# Crystals of space group Amm2: calculated volume per atom and formation energy

Listed below are 12 crystals of space group Amm2 together with their volume per atom and formation energy, as calculated with PBE using Quantum ESPRESSO 7.5. The mean atomic mass follows from the chemical formula, so it does not depend on the calculations.

```json
[
  {"crystal": "Ba2InBi", "volume per atom (Å³)": 42.1, "formation energy (eV/atom)": -0.69, "mean atomic mass (u)": 149.62},
  {"crystal": "In4As3P", "volume per atom (Å³)": 28.8, "formation energy (eV/atom)": -0.24, "mean atomic mass (u)": 89.38},
  {"crystal": "CsPbF3", "volume per atom (Å³)": 23.2, "formation energy (eV/atom)": -2.53, "mean atomic mass (u)": 79.42},
  {"crystal": "Ta2Nb3C5", "volume per atom (Å³)": 11.6, "formation energy (eV/atom)": -0.21, "mean atomic mass (u)": 70.07},
  {"crystal": "Ga4As3P", "volume per atom (Å³)": 23.0, "formation energy (eV/atom)": -0.36, "mean atomic mass (u)": 66.83},
  {"crystal": "AlGa3SbP3", "volume per atom (Å³)": 23.1, "formation energy (eV/atom)": -0.32, "mean atomic mass (u)": 56.35},
  {"crystal": "Ga4AsP3", "volume per atom (Å³)": 21.6, "formation energy (eV/atom)": -0.40, "mean atomic mass (u)": 55.84},
  {"crystal": "Ca2HfSnO6", "volume per atom (Å³)": 13.9, "formation energy (eV/atom)": -2.69, "mean atomic mass (u)": 47.34},
  {"crystal": "Al4SbAsP2", "volume per atom (Å³)": 23.6, "formation energy (eV/atom)": -0.43, "mean atomic mass (u)": 45.82},
  {"crystal": "Al4As3P", "volume per atom (Å³)": 22.9, "formation energy (eV/atom)": -0.52, "mean atomic mass (u)": 45.46},
  {"crystal": "Ti3VCN3", "volume per atom (Å³)": 9.5, "formation energy (eV/atom)": -1.40, "mean atomic mass (u)": 31.07},
  {"crystal": "Mg3B5C", "volume per atom (Å³)": 9.2, "formation energy (eV/atom)": -0.11, "mean atomic mass (u)": 15.44}
]
```

Crystals with a larger volume per atom tend to have a higher mean atomic mass as well. The comparison of Al4SbAsP2 with Ta2Nb3C5 departs from the trend: the volume per atom is 23.6 Å³ for Al4SbAsP2 and 11.6 Å³ for Ta2Nb3C5, but the mean atomic mass is 45.82 u and 70.07 u, so Al4SbAsP2 has the lower value. Of all entries, Ba2InBi shows the largest volume per atom and Mg3B5C the smallest, with values of 42.1 Å³ and 9.2 Å³.